**Calculated volume per atom, lattice parameter b and lattice parameter c for crystals of space group Cmm2 that contain oxygen**

I calculated the volume per atom, lattice parameter b and lattice parameter c of 7 crystals of space group Cmm2 that contain oxygen with r2SCAN+rVV10, using the unnamed code, and the values are collected in the table below. The mean atomic mass is not something I calculated. It follows directly from the formula.

```
crystal	volume per atom (Å³)	mean atomic mass (u)	b (Å)	c (Å)
W2S3O3	21.7	63.98	9.17	5.24
Mo2S3O3	21.9	42.01	9.16	5.39
SiSnPb2O8	11.7	57.43	6.64	6.38
Zr2SiSnO8	11.2	38.10	6.61	6.22
Hf2SiSnO8	11.1	52.65	6.58	6.18
Ti2SiSnO8	10.1	30.88	6.38	5.92
SiGe2SnO8	9.5	35.00	6.32	5.82
```

I get the largest lattice parameter b for W2S3O3 (9.17 Å) and the smallest lattice parameter b for SiGe2SnO8 (6.32 Å). There is a loose tendency for crystals with a larger volume per atom to have a larger lattice parameter b too. Mo2S3O3 and W2S3O3 don't fit the trend. Although Mo2S3O3 has the larger volume per atom (21.9 Å³ versus 21.7 Å³), its lattice parameter b is smaller: 9.16 Å against 9.17 Å. For the series Ti2SiSnO8 6.38 Å, Zr2SiSnO8 6.61 Å, Hf2SiSnO8 6.58 Å, the lattice parameter b changes direction along the group.